Band gaps in crystals that contain hafnium

For 8 crystals that contain hafnium I give here the band gaps. The values come from my own calculations with r2SCAN, run in GPAW. The structures used here had been relaxed beforehand with PBE+D3(BJ), not with the method of the calculations themselves. I did not calculate the mean atomic mass: it follows from the formula alone.

| crystal | structure | mean atomic mass (u) | band gap (eV) |
|---|---|---|---|
| ZrHfBr7Cl | P1 | 86.45 | 3.12 |
| HfTiAs2Br2 | Pm | 89.33 | 1.18 |
| ZrHf2S6 | R-3 | 71.17 | 1.08 |
| HfSeS | C2/m | 96.51 | 0.71 |
| Hf3Se2S4 | P-3m1 | 91.29 | 0.40 |
| HfTiSe2S2 | P2/m | 74.74 | 0.00 |
| HfSnSe2S2 | P2/m | 86.54 | 0.00 |
| ZrHfTe2SeS | Pm | 105.99 | 0.00 |

- Compare ZrHfBr7Cl and HfSnSe2S2: similar mean atomic mass, 86.45 u and 86.54 u, but distinctly different band gap, 3.12 eV and 0.00 eV.
- The band gap does not follow the mean atomic mass in any clear way here.
- I compared the 5 crystals that contain selenium with the remainder. Their mean band gap is 0.22 eV, that of the others 1.79 eV.